### Minimum direct gap and formation energy in crystals of space group P4/mmm that contain oxygen, calculated values

This entry gives minimum direct gap and formation energy for 8 crystals of space group P4/mmm that contain oxygen. The values come from PBEsol calculations in SIESTA. Mean atomic mass comes from the formula alone, not from the calculations. The calculations say nothing about whether all these crystals can be made. Several are hypothetical.

```json
[
  {"crystal": "Hf2SnPb3O9", "minimum direct gap (eV)": 2.4, "formation energy (eV/atom)": -2.2670, "mean atomic mass (u)": 83},
  {"crystal": "ScAlBi2O6", "minimum direct gap (eV)": 1.0, "formation energy (eV/atom)": -2.1955, "mean atomic mass (u)": 59},
  {"crystal": "ScTa2AgO7", "minimum direct gap (eV)": 1.7, "formation energy (eV/atom)": -2.4116, "mean atomic mass (u)": 57},
  {"crystal": "LuAl2BiO6", "minimum direct gap (eV)": 2.9, "formation energy (eV/atom)": -2.6865, "mean atomic mass (u)": 53},
  {"crystal": "BaSrTi2O6", "minimum direct gap (eV)": 2.0, "formation energy (eV/atom)": -3.3942, "mean atomic mass (u)": 42},
  {"crystal": "Ca2TiSnO6", "minimum direct gap (eV)": 3.1, "formation energy (eV/atom)": -2.7051, "mean atomic mass (u)": 34},
  {"crystal": "SrCaTi2O6", "minimum direct gap (eV)": 2.1, "formation energy (eV/atom)": -3.3708, "mean atomic mass (u)": 32},
  {"crystal": "CaTiSO2", "minimum direct gap (eV)": 1.2, "formation energy (eV/atom)": -2.6318, "mean atomic mass (u)": 30}
]
```

The highest formation energy is that of ScAlBi2O6, at -2.1955 eV/atom. The lowest formation energy is that of BaSrTi2O6, at -3.3942 eV/atom. A higher formation energy mostly goes with a higher mean atomic mass in this table.

Compare CaTiSO2 with BaSrTi2O6. CaTiSO2 has the higher formation energy (-2.6318 eV/atom against -3.3942 eV/atom), but its mean atomic mass is lower (30 u against 42 u). The mean formation energy is -3.0255 eV/atom over the 4 crystals that contain titanium. Over the others it is -2.3902 eV/atom.